Films with (100) faces: ionisation energy and band gap

For 12 films with (100) faces, the ionisation energy and band gap given here were computed at the HSE06@PBE level using GPAW 26.7.0. The geometries were taken from an earlier relaxation performed with PBE.

| crystal | crystal structure | film | ionisation energy (eV) | band gap (eV) |
|---|---|---|---|---|
| HfO2(100) | Pca2_1 | 5.3 Å | 8.51 | 5.89 |
| Cs2SnCl6(100) | Fm-3m | 7.6 Å | 8.20 | 4.20 |
| LiNO2(100) | Imm2 | 9.9 Å | 7.67 | 4.55 |
| GaAlN2(100) | Pmn2_1 | 6.3 Å | 6.75 | 3.47 |
| In2SeS(100) | Pmn2_1 | 8.2 Å | 6.28 | 2.05 |
| Al3B2P5(100) | Imm2 | 7.2 Å | 5.97 | 1.68 |
| Al3AsP2(100) | I-4m2 | 9.9 Å | 5.97 | 1.58 |
| Cd3Te2S(100) | I-4m2 | 9.1 Å | 5.82 | 1.82 |
| In5AsP4(100) | Imm2 | 4.2 Å | 5.75 | 2.37 |
| LiP5(100) | Pna2_1 | 5.2 Å | 4.95 | 1.33 |
| Si2Ge3Sn(100) | I-4m2 | 6.1 Å, H-capped | 4.85 | 1.67 |
| KMgAs(100) | P4/nmm | 11.4 Å | 4.05 | 1.42 |

- In general, the band gap rises with the ionisation energy, though not in every case.
- A case that does not fit is the comparison of Al3B2P5(100) (ionisation energy 5.97 eV, band gap 1.68 eV) with In5AsP4(100) (ionisation energy 5.75 eV, band gap 2.37 eV), where the higher ionisation energy is accompanied by a smaller band gap.
- Of the crystals in the table, 4 contain phosphorus. Their mean band gap is 1.74 eV, while that of the rest is 3.13 eV.